This table holds calculated net spin moment per atom and band gap for 10 crystals of space group R3 that contain oxygen. The method is PBE, and the program is GPAW. Structures were relaxed beforehand with PBEsol. The mean atomic mass is not a calculated result. It follows from the formula. PBE usually gives band gaps smaller than those measured. Not all of these crystals are necessarily makeable, which these calculations cannot show. Some exist only on paper.

```
crystal     net moment per atom (μB)  mean atomic mass (u)  band gap (eV)
ZrMn2PbO6                       0.20                  50.4           0.69
TiAl2BiO6                       0.10                  40.7           0.00
Ti3GaO6                         0.10                  30.9           0.00
TiGa3O6                         0.09                  35.3           0.00
Ga3FeO6                         0.50                  36.1           0.70
TiAl3O6                         0.10                  22.5           0.00
ScTi2FeO6                       0.30                  29.3           0.00
AlFe3O6                         0.50                  29.1           0.41
LaScFeBiO6                      0.50                  54.5           0.88
LaFeSb2O6                       0.50                  53.4           1.10
```

Averaged over the 5 crystals that contain titanium, the band gap is 0.00 eV. Over the remaining crystals it is 0.76 eV. By and large, the crystals with the larger net spin moment per atom are also those with the larger band gap. ScTi2FeO6 and ZrMn2PbO6 break the pattern. The net spin moment per atom of ScTi2FeO6 is larger (0.30 μB against 0.20 μB), but its band gap is smaller (0.00 eV against 0.69 eV).